Computed values of transverse speed of sound and Poisson's ratio for crystals that contain tantalum

Calculations with PET-OMat-S in UPET were carried out for 11 crystals that contain tantalum, and the resulting transverse speed of sound and Poisson's ratio are tabulated below.

```
crystal     structure  transverse speed of sound (km/s)  Poisson's ratio
TiTaPb2O6      P4/mmm                              2.86            0.307
Ta2Ni3Ru3        Pmmm                              2.96            0.296
Ta2Re3           R-3m                              2.62            0.299
Ti3Ta2NbC6       C2/m                              4.56            0.230
Ta2W3MoN6        P3m1                              2.08            0.406
Ta3NiC4          Immm                              3.33            0.291
Ta3Nb2WC6       P-62m                              3.40            0.295
TaIrO4         P2_1/c                              3.08            0.317
TiTaRu2       Heusler                              2.51            0.353
TaW5             Cmmm                              2.54            0.311
TaRuN2          P-3m1                              2.83            0.342
```

A tendency can be seen in the table: where the Poisson's ratio is higher, the transverse speed of sound is usually lower. The trend does not hold for TaIrO4 and Ta2Re3: although TaIrO4 has the higher Poisson's ratio of the two (0.317 against 0.299), its transverse speed of sound of 3.08 km/s is higher than the 2.62 km/s of Ta2Re3. The highest Poisson's ratio in the table is found for Ta2W3MoN6, at 0.406, and the lowest Poisson's ratio for Ti3Ta2NbC6, at 0.230. A mean Poisson's ratio of 0.272 is obtained for the 3 crystals that contain carbon, and one of 0.329 for the rest.